Defect formation energy and maximum shift of a host atom of point defects in crystals that contain thallium

Here we have 11 point defects in crystals that contain thallium, and for each one the table lists the defect formation energy and maximum shift of a host atom, all calculated with r2SCAN in VASP 6.6.1.

| crystal | crystal structure | defect | defect formation energy (eV) | max. shift of a host atom (Å) |
|---|---|---|---|---|
| InTlTe2 | I4/mcm | In-on-Tl antisite, cell of 32 atoms | 0.43 | 0.033 |
| LaTlHg2 | Heusler | Tl-on-La antisite, cell of 32 atoms | 1.82 | 0.085 |
| TlNi2S2 | I4/mmm | Tl-on-Ni antisite, cell of 25 atoms | 2.28 | 0.477 |
| Tl3AsSe3 | R3m | Se vacancy, cell of 27 atoms | 1.59 | 0.680 |
| TlI | CsCl type | I interstitial, cell of 33 atoms | 1.38 | 1.103 |
| Ba2TlPCl2 | P-6m2 | Tl-on-Ba antisite, cell of 24 atoms | 2.21 | 1.649 |
| TlPd5As | P4/mmm | Tl-on-Pd antisite (12-fold site), cell of 28 atoms | 1.79 | 0.139 |
| Li5Tl2 | R-3m | Li vacancy (site 2 of 3), cell of 27 atoms | 0.98 | 0.242 |
| LaTlSe2 | R-3m | Se-on-Tl antisite, cell of 28 atoms | 3.30 | 0.028 |
| YTlS2 | R-3m | Cu interstitial, cell of 29 atoms | 1.98 | 0.590 |
| TlPbI3 | Cmcm | I vacancy (site 2 of 2), cell of 29 atoms | 2.68 | 0.364 |

Nothing in the table has a maximum shift of a host atom above that of the Tl-on-Ba antisite in Ba2TlPCl2, 1.649 Å, or below that of the Se-on-Tl antisite in LaTlSe2, 0.028 Å. Knowing the defect formation energy of one of these crystals wouldn't let us guess its maximum shift of a host atom with any confidence.

So all defects here are neutral, with energies for atoms exchanged with the pure elements.